The table lists 10 crystals of three elements with their band gap, refractive index at 589 nm, onset of strong absorption and extinction coefficient at 193 nm, calculated with HSE06 in VASP.

| crystal | structure | band gap (eV) | refractive index at 589 nm | onset of absorption above 10 per μm (eV) | extinction coefficient at 193 nm |
|---|---|---|---|---|---|
| NaCdF3 | cubic perovskite | 4.50 | 1.4 | 6.663 | 0.022 |
| KCdF3 | cubic perovskite | 5.07 | 1.4 | 7.107 | 0.000 |
| Ca2GeO4 | I4/mmm | 5.10 | 1.8 | 6.531 | 0.129 |
| Si5SnN8 | Pm | 4.65 | 2.0 | 5.900 | 0.245 |
| Al2TeS2 | I4_1md | 3.57 | 2.4 | 3.835 | 1.761 |
| AlAgSe2 | I-42d | 2.32 | 2.5 | 3.907 | 1.626 |
| HfGeO3 | cubic perovskite | 2.64 | 2.6 | 3.627 | 1.860 |
| ScCuS2 | I-42d | 2.27 | 2.6 | 3.178 | 1.278 |
| CuBS2 | I-42d | 2.77 | 2.6 | 4.199 | 1.843 |
| MgSiP2 | I-42d | 2.00 | 2.9 | 3.553 | 2.645 |

The band gap ranges from 2.00 eV for MgSiP2 to 5.10 eV for Ca2GeO4. The band gap and the refractive index at 589 nm tend to move in opposite directions. An exception is CuBS2: its band gap is larger than that of AlAgSe2 (2.77 eV against 2.32 eV), yet its refractive index at 589 nm is higher (2.6 against 2.5).